## Summary of maximum atomic spin moment and product of resistivity and mean free path in crystals of the Cu3Au type

Here we give calculated maximum atomic spin moment and product of resistivity and mean free path for 10 crystals of the Cu3Au type. All values come from PBE runs in VASP.

| crystal | max. spin moment of an atom (μB) | resistivity × mean free path (×10⁻¹⁶ Ω m²) |
|---|---|---|
| CoW3 | 0.4 | 5.0 |
| Co3Rh | 1.8 | 5.4 |
| Ni3Cu | 0.5 | 6.6 |
| Co3Au | 1.8 | 6.6 |
| MnNi3 | 3.3 | 8.0 |
| FePt3 | 3.2 | 8.1 |
| FeNi3 | 2.9 | 8.5 |
| Mn3Ge | 1.8 | 9.9 |
| Fe3Ge | 2.2 | 11.4 |
| FePd3 | 3.3 | 12.2 |

Down the group, the maximum atomic spin moment does not change in one direction: FeNi3 2.9 μB, FePd3 3.3 μB, FePt3 3.2 μB. Broadly, a larger maximum atomic spin moment goes with a larger product of resistivity and mean free path in this set. Despite a maximum atomic spin moment of 3.3 μB, larger than the 2.2 μB of Fe3Ge, MnNi3 has a product of resistivity and mean free path of 8.0 ×10⁻¹⁶ Ω m², which is smaller than the 11.4 ×10⁻¹⁶ Ω m² of Fe3Ge. Here too the tendency fails, for FePt3 and Mn3Ge. FePt3 has the larger maximum atomic spin moment (3.2 μB against 1.8 μB), and still its product of resistivity and mean free path is smaller (8.1 ×10⁻¹⁶ Ω m² against 9.9 ×10⁻¹⁶ Ω m² for Mn3Ge). Averaged over the 4 entries that contain iron, the maximum atomic spin moment is 2.9 μB. For the rest it is 1.6 μB.